Using CP2K, the minimum direct gap and effective electron mass of 11 crystals that contain lutetium were calculated with PBE. The results are set out in the table below. All structures had first been relaxed with r2SCAN, and the calculations were then done on them.

| crystal | minimum direct gap (eV) | electron mass (mₑ) |
|---|---|---|
| LuTaO4 (P2/c) | 4.42 | 2.027 |
| LuHf2TaO8 (I-4) | 4.02 | 1.866 |
| Lu2ScAlO6 (I4/m) | 3.67 | 0.915 |
| LaLuAl2O6 (I-42m) | 3.78 | 0.635 |
| La2LuTaO7 (Cmmm) | 2.97 | 0.550 |
| LaLuMgO4 (I4mm) | 2.99 | 0.508 |
| KLuZr2O6 (Pmm2) | 4.05 | 0.495 |
| LuY2ScO6 (I-42m) | 1.72 | 0.422 |
| LuAl3O6 (R3) | 5.20 | 0.395 |
| LaLu5Al2O12 (Cm) | 4.17 | 0.387 |
| LuScIn2O6 (I-42m) | 1.74 | 0.372 |

Ordering the crystals by effective electron mass does not bring any evident order to their minimum direct gap. The mean minimum direct gap is 2.38 eV for the 3 crystals that contain scandium and 3.95 eV for the rest of the table. No crystal in the table exceeds LuAl3O6 in minimum direct gap, which reaches 5.20 eV there, and none falls below LuY2ScO6, at 1.72 eV.